# Exercise: lattice parameter a and density for crystals of space group R-3c that contain fluorine

The table lists the lattice parameter a and density of 6 crystals of space group R-3c that contain fluorine. All values were calculated with PBE in VASP.

| crystal | a (Å) | density (g/cm³) |
|---|---|---|
| AlF3 | 5.049 | 3.00 |
| InF3 | 5.542 | 4.40 |
| RhF3 | 4.998 | 5.35 |
| CrF3 | 5.045 | 3.69 |
| VF3 | 5.266 | 3.31 |
| GaF3 | 5.102 | 4.21 |

InF3 has the largest lattice parameter a in the table, 5.542 Å. The smallest lattice parameter a belongs to RhF3, with 4.998 Å. There is no clear connection between the density and the lattice parameter a in these data. Consider AlF3 5.049 Å, GaF3 5.102 Å, InF3 5.542 Å. Only one element is replaced, by the next one down the group. The lattice parameter a goes up every time.

A volume from PBE is usually slightly larger than the measured one. This makes the density slightly too low.